Sheets that contain selenium: ionisation energy, electron affinity and minimum direct gap

SIESTA calculations at the vdW-DF-cx level gave the ionisation energy, electron affinity and minimum direct gap of 6 sheets that contain selenium shown in the table. The crystal structures had been relaxed with r2SCAN+D3(BJ) before these calculations.

```
crystal             form  ionisation energy (eV)  electron affinity (eV)  minimum direct gap (eV)
HfSn2SeS5   single layer                   6.441                     5.7                      1.3
Hf4Se3S5    single layer                   6.087                     5.2                      0.9
ZrHf2Se2S4      2 layers                   5.987                     5.2                      0.9
Hf2Se3S     single layer                   5.881                     5.1                      0.7
In6Se5S     single layer                   6.066                     4.4                      1.8
GaSe            3 layers                   5.258                     3.8                      1.5
```

The electron affinity ranges from 3.8 eV for GaSe to 5.7 eV for HfSn2SeS5. A larger electron affinity usually goes together with a higher ionisation energy in this table. One exception is ZrHf2Se2S4. Its electron affinity is larger than that of In6Se5S (5.2 eV against 4.4 eV), but its ionisation energy, 5.987 eV, is lower than that of In6Se5S, 6.066 eV.